# Table of mean nearest-neighbour distance and formation energy for crystals of space group Cm

Calculations with MACE-MPA-0 in MACE gave the mean nearest-neighbour distance and formation energy of 19 crystals of space group Cm shown in the table. Unlike the other columns, mean atomic mass does not come from the calculations but from the formula.

| crystal | mean nearest-neighbour distance (Å) | formation energy (eV/atom) | mean atomic mass (u) |
|---|---|---|---|
| GePb3C2 | 2.3820 | 1.091 | 119.7 |
| In5BP3N3 | 2.1153 | 0.139 | 60.0 |
| Cu4Hg2GePbSe2S6 | 2.3726 | −0.228 | 80.3 |
| Ga5Sb2As3 | 2.5303 | −0.252 | 81.7 |
| AlGa4Sb2As3 | 2.5272 | −0.275 | 77.4 |
| Co4SiGe3 | 2.3670 | −0.283 | 60.2 |
| Ga3In3As2P4 | 2.4601 | −0.292 | 68.9 |
| AlGa4SbAs4 | 2.4993 | −0.320 | 72.7 |
| AlGa2InP4 | 2.4026 | −0.410 | 50.6 |
| AlGa3As2P2 | 2.4047 | −0.427 | 56.0 |
| NiPd6PtSi4Ge4 | 2.4450 | −0.486 | 80.9 |
| Zn3CdHg2Se6 | 2.5444 | −0.511 | 98.6 |
| Zn5Cd3S8 | 2.3945 | −0.736 | 57.5 |
| Al3Ga3PN5 | 1.9611 | −0.768 | 32.6 |
| MgZn5Se6 | 2.4951 | −0.807 | 68.8 |
| Al6SbN5 | 1.9397 | −1.035 | 29.5 |
| ScAl4InN6 | 1.9442 | −1.190 | 29.3 |
| Zr3Ti3CrN7 | 2.1265 | −1.514 | 40.5 |
| LaTa2AlO8 | 1.9326 | −3.094 | 54.6 |

Mean atomic mass and formation energy tend to rise together across the table. The tendency does not hold for Zn3CdHg2Se6 compared with In5BP3N3. Although Zn3CdHg2Se6 has the higher mean atomic mass (98.6 u, against 60.0 u for In5BP3N3), its formation energy of −0.511 eV/atom is lower than the 0.139 eV/atom of In5BP3N3. Formation energy ranges from −3.094 eV/atom for LaTa2AlO8 to 1.091 eV/atom for GePb3C2.